Here we look at 10 crystals of space group P2_1 that contain nitrogen. Their band gaps were calculated with PBEsol, using Quantum ESPRESSO, and are given in the table. We did not need any calculation for the mean atomic mass, because it comes straight from the formula.

| crystal | mean atomic mass (u) | band gap (eV) |
|---|---|---|
| Ga4AsPN2 | 51.6 | 0.0 |
| GaFe2N | 48.9 | 0.0 |
| Zn3WN4 | 54.5 | 0.7 |
| Cd2SiGeN4 | 47.7 | 1.4 |
| YAlGaN3 | 37.9 | 2.3 |
| AlInBN3 | 32.4 | 2.3 |
| HfNbNO3 | 55.6 | 2.6 |
| Zn2SiGeN4 | 35.9 | 2.7 |
| MgZnSi2N4 | 25.2 | 3.7 |
| AlNO4 | 17.5 | 5.4 |

On average, the band gap is 0.8 eV for the 3 crystals that contain gallium and 2.7 eV for the rest. Most of the time, the crystals whose mean atomic mass is higher are the ones whose band gap is smaller. One case that goes against this is HfNbNO3 compared with GaFe2N. With a mean atomic mass of 55.6 u against 48.9 u, HfNbNO3 has the higher mean atomic mass, but its band gap of 2.6 eV is larger than the 0.0 eV of GaFe2N.

The band gaps here come from PBEsol, which usually gives values smaller than measured ones.